So we have 13 crystals of space group R-3m. For each, the table shows the net spin moment per atom, mean nearest-neighbour distance, density and formation energy, calculated with PBE. The code was the unnamed code.

| crystal | net moment per atom (μB) | mean nearest-neighbour distance (Å) | density (g/cm³) | formation energy (eV/atom) |
|---|---|---|---|---|
| GdYSb2 | 1.7 | 3.115 | 6.7 | -1.178 |
| Mn3SnC | 0.0 | 2.115 | 8.1 | -0.076 |
| GdTaP2Cl2 | 1.2 | 2.592 | 5.9 | -0.618 |
| MoSn3S8 | 0.2 | 2.520 | 4.1 | -0.368 |
| K4MnPtF12 | 0.2 | 2.136 | 3.5 | -2.436 |
| InCo4Ni2Sb | 0.7 | 2.536 | 9.3 | 0.125 |
| Ni3Pt | 0.6 | 2.509 | 12.4 | 0.024 |
| Li2Mn3CdO8 | 0.6 | 1.920 | 4.3 | -1.736 |
| FeNi | 1.6 | 2.515 | 8.4 | 0.005 |
| AlCoNi2 | 0.6 | 2.492 | 7.2 | -0.125 |
| Co3Cu3Sn2 | 0.4 | 2.535 | 9.1 | 0.130 |
| FeNi4Au2 | 0.8 | 2.565 | 12.1 | 0.205 |
| GdYP2 | 1.7 | 2.847 | 5.5 | -1.651 |

Put the mean nearest-neighbour distance next to the net spin moment per atom. Mostly, when one goes up, so does the other. Here's an exception. The mean nearest-neighbour distance of MoSn3S8, 2.520 Å, is larger than the 1.920 Å of Li2Mn3CdO8. Even so, the net spin moment per atom of MoSn3S8 is smaller: 0.2 μB, where Li2Mn3CdO8 has 0.6 μB. Average the net spin moment per atom over the 3 crystals that contain gadolinium. You get 1.5 μB. Over the rest, 0.6 μB. The mean nearest-neighbour distance of FeNi is 2.515 Å. For Co3Cu3Sn2 it's 2.535 Å. Almost the same. But the net spin moment per atom is 1.6 μB for one and 0.4 μB for the other.

Keep in mind that PBE tends to overestimate volumes a little. The densities are then a little too low.